Oxygen vacancies: defect formation energy, maximum gap near the Fermi level and outward shift of the neighbours from calculations

For 11 oxygen vacancies we calculated the defect formation energy, maximum gap near the Fermi level and outward shift of the neighbours with PBEsol in VASP, and the table collects the results.

```
crystal,crystal structure,defect,defect formation energy (eV),max. gap near the Fermi level (eV),mean outward shift of neighbours (Å)
K3TaNb2O9,Amm2,"O vacancy (site 4 of 5), cell of 29 atoms",5.4,1.93,0.18
AlInO3,R32,"O vacancy (next to 2 Al and 2 In), cell of 39 atoms",3.6,2.14,-0.09
SrTiO3,cubic perovskite,"O vacancy, cell of 39 atoms",5.4,2.05,0.08
SiO2,Fddd,"O vacancy (site 2 of 2), cell of 35 atoms",1.2,5.24,-0.28
Ga3InO6,Cm,"O vacancy (site 6 of 6), cell of 29 atoms",4.4,1.86,-0.10
ZrHf2TiO8,Pm,"O vacancy (next to 1 Hf and 2 Zr), cell of 23 atoms",5.9,2.72,0.00
MgZn2CdO4,P3m1,"O vacancy (next to 1 Cd and 3 Zn), cell of 31 atoms",3.4,1.42,-0.15
Mg2Zn3O5,R3m,"O vacancy (site 2 of 5), cell of 29 atoms",3.9,1.54,-0.20
Ta2NbSbO10,Cm,"O vacancy (site 5 of 8), cell of 27 atoms",2.1,2.28,0.00
LiBO2,P2_1/c,"O vacancy (3-fold site), cell of 31 atoms",6.1,3.55,-0.30
Mg5CdO6,C2/m,"O vacancy (next to 2 Cd and 4 Mg), cell of 23 atoms",4.6,2.05,-0.03
```

The maximum gap near the Fermi level is largest for the O vacancy in SiO2 (5.24 eV) and smallest for the O vacancy in MgZn2CdO4 (1.42 eV). The maximum gap near the Fermi level and the outward shift of the neighbours seem unrelated for these crystals, at least in any way the table makes clear. Group the crystals into those that contain magnesium, 3 of them, and the others. The mean maximum gap near the Fermi level is 1.67 eV for the first group and 2.72 eV for the second. These defect energies are for neutral defects, with atoms exchanged with the pure elements.